# Calculated density, volume per atom and formation energy of crystals that contain zinc

The table gives the density, volume per atom and formation energy of 8 crystals that contain zinc, all of which I computed at the PBEsol level using GPAW 26.7.0.

```
crystal             density (g/cm³)  volume per atom (Å³)  formation energy (eV/atom)
Zn5SnS6 (P3m1)                4.234                 20.85                      -0.694
MgZnO2 (P3m1)                 4.260                 11.86                      -2.058
MgZnCd2Te4 (I-4)              5.330                 32.12                      -0.490
Zn2GeSn2O8 (C2/m)             5.584                 13.01                      -1.564
ZnSnO2 (Pm)                   6.052                 14.82                      -1.185
Zn3Pb3Te5Se (P3m1)            6.303                 33.69                      -0.261
Zn2Pb2Se3S (Pm)               6.570                 25.72                      -0.522
ZnAu2SnS4 (I-4)               6.610                 22.18                      -0.269
```

In general, the volume per atom is larger where the formation energy is higher, although the trend is not strict. Compare ZnAu2SnS4 and MgZnCd2Te4. The formation energy of ZnAu2SnS4 is higher (-0.269 eV/atom against -0.490 eV/atom), but its volume per atom is smaller (22.18 Å³ against 32.12 Å³), contrary to the tendency. I find a mean volume per atom of 13.23 Å³ for the 3 crystals that contain oxygen, and of 26.91 Å³ for all others.